Listed below are the transverse speed of sound, shear modulus and elastic constant C11 of 7 crystals of two elements, each of them calculated at the rVV10 level with Quantum ESPRESSO.

```
crystal,transverse speed of sound (km/s),shear modulus (GPa),C11 (GPa)
ScN (rock salt),6.06,155.02,387
AlRh (CsCl type),3.35,87.88,276
MgO (rock salt),5.86,119.43,275
InN (rock salt),3.37,91.78,239
MgS (zinc blende),3.14,20.04,72
CdS (zinc blende),1.84,15.60,68
LaIn (CsCl type),1.75,20.57,62
```

There is a general tendency for the transverse speed of sound to increase along with the shear modulus: a higher shear modulus usually goes together with a higher transverse speed of sound. An exception can be seen in LaIn compared with MgS, since LaIn has a higher shear modulus (20.57 GPa as opposed to 20.04 GPa) but a lower transverse speed of sound (1.75 km/s as opposed to 3.14 km/s). Averaging the transverse speed of sound separately gives 5.10 km/s for the 3 crystals that have the rock-salt structure and 2.52 km/s for the rest of the table. Of all the crystals listed, ScN shows the highest transverse speed of sound (6.06 km/s), while the lowest transverse speed of sound belongs to LaIn (1.75 km/s).